The table lists the band gaps of 11 crystals that contain silicon, calculated with TASK in VASP. These calculations start from structures that had already been relaxed with HSE06. Unlike the other columns, the mean atomic mass is fixed by the formula and was not calculated.

| crystal | structure | band gap (eV) | mean atomic mass (u) |
|---|---|---|---|
| SiC2N4 | Pn-3m | 5.58 | 15.45 |
| SiN2 | Pa-3 | 6.43 | 18.70 |
| Si2N2O | Cmc2_1 | 7.41 | 20.04 |
| SiGe5N8 | Pm | 3.96 | 35.95 |
| HfSiO4 | I4_1/amd | 6.86 | 45.10 |
| SiPbO4 | F-43m | 2.53 | 49.88 |
| ZnAl2SiAs4 | I-42m | 2.24 | 55.89 |
| BeCdSi2As4 | I-4 | 1.94 | 59.66 |
| ZnSiAs2 | I-42d | 1.98 | 60.83 |
| ZnAlGaSiAs4 | I-4 | 2.21 | 61.23 |
| ZnCdSi2As4 | I-4 | 1.96 | 66.71 |

There is a broad tendency for the mean atomic mass to fall as the band gap rises, with some exceptions. The tendency does not hold for Si2N2O and SiC2N4. Although Si2N2O has a larger band gap (7.41 eV, against 5.58 eV for SiC2N4), its mean atomic mass of 20.04 u is higher than the 15.45 u of SiC2N4. In terms of band gap, Si2N2O comes top with 7.41 eV and BeCdSi2As4 bottom with 1.94 eV.

It should be borne in mind that such calculations do not establish whether all of these crystals can be made. Some are only on paper.